## Exercise: maximum zone-centre phonon frequency without LO shift and density of states near the Fermi level for crystals of three elements

This exercise uses 6 crystals of three elements. Their maximum zone-centre phonon frequency without LO shift and density of states near the Fermi level come from calculations with GFN1-xTB in tblite. Note the mean atomic mass column. It is taken from the formula, not from the calculations.

```
crystal	structure	max. phonon at Γ, no LO shift (cm⁻¹)	mean atomic mass (u)	DOS within 0.2 eV of the Fermi level (states/eV per atom)
Si4GeC5	R3m	768.3	24.50	0.194
B2AsN	R3m	934.3	27.64	0.029
NbMoS4	P-6m2	397.4	52.85	0.743
TaSi4Ge5	I-4m2	343.0	65.64	0.699
Ge4PbC3	P3m1	867.2	66.72	0.145
ZrWSe4	P-6m2	271.0	98.49	0.223
```

As a rule, the density of states near the Fermi level is lower in the crystals whose maximum zone-centre phonon frequency without LO shift is higher. The rule is not strict. Not every pair follows the trend. Take NbMoS4 and ZrWSe4, with a maximum zone-centre phonon frequency without LO shift of 397.4 cm⁻¹ and 271.0 cm⁻¹. The density of states near the Fermi level values are 0.743 states/eV per atom and 0.223 states/eV per atom. So the density of states near the Fermi level of NbMoS4 is higher, against the trend. The maximum zone-centre phonon frequency without LO shift ranges from 271.0 cm⁻¹ for ZrWSe4 to 934.3 cm⁻¹ for B2AsN.